**Effective electron mass, mean nearest-neighbour distance, minimum direct gap and formation energy for crystals of space group Pm**

Below are effective electron mass, mean nearest-neighbour distance, minimum direct gap and formation energy of 7 crystals of space group Pm. All values were calculated with rev-vdW-DF2 in VASP 6.6.1.

| crystal | electron mass (mₑ) | mean nearest-neighbour distance (Å) | minimum direct gap (eV) | formation energy (eV/atom) |
|---|---|---|---|---|
| Ge8TeSe4S3 | 0.242 | 2.533 | 0.71 | -0.265 |
| Ge7SnSe6S2 | 0.237 | 2.553 | 0.85 | -0.306 |
| Pb8Te2Se3S3 | 0.368 | 2.960 | 0.42 | -0.524 |
| Ge7SnTe3Se5 | 0.263 | 2.659 | 0.60 | -0.190 |
| Sn4SeS3 | 0.211 | 2.671 | 0.89 | -0.562 |
| Ag2C2SN2O | 0.762 | 1.477 | 2.34 | -0.004 |
| Ge8Te2Se3S3 | 0.262 | 2.539 | 0.37 | -0.233 |

Crystals with a larger mean nearest-neighbour distance mostly have a lower formation energy. Ge7SnTe3Se5 does not fit this trend. Its mean nearest-neighbour distance is larger than that of Ge8TeSe4S3 (2.659 Å against 2.533 Å), yet its formation energy is higher (-0.190 eV/atom against -0.265 eV/atom).